# Band gap, longitudinal speed of sound and formation energy of crystals of space group R-3m, a worked exercise

Here 9 crystals of space group R-3m are set out with their band gap, longitudinal speed of sound and formation energy. None of these figures is measured: each was computed with PBEsol in Quantum ESPRESSO 7.5.

| crystal | band gap (eV) | longitudinal speed of sound (km/s) | formation energy (eV/atom) |
|---|---|---|---|
| Nb2MoB6 | 0.0 | 8.9 | -0.64 |
| V2MoB6 | 0.0 | 10.0 | -0.64 |
| Zr2AlB6 | 0.0 | 9.6 | -0.69 |
| ScZr2B6 | 0.0 | 10.1 | -1.03 |
| SrHfN2 | 0.2 | 6.2 | -1.56 |
| AuIrS2 | 0.9 | 4.3 | -0.36 |
| NaPt2S3 | 1.0 | 3.0 | -0.64 |
| KInS2 | 1.9 | 4.6 | -0.95 |
| KN3 | 4.3 | 3.8 | -0.24 |

At one end of the range of longitudinal speeds of sound stands ScZr2B6, with 10.1 km/s. At the other end is NaPt2S3, with 3.0 km/s. As a general tendency, where the band gap is larger, the longitudinal speed of sound is lower. Compare KInS2 with AuIrS2. The band gap of KInS2 is larger (1.9 eV against 0.9 eV), while its longitudinal speed of sound is higher (4.6 km/s against 4.3 km/s). Averaged over the 4 crystals that contain boron, the longitudinal speed of sound comes to 9.7 km/s, compared with 4.4 km/s for the rest.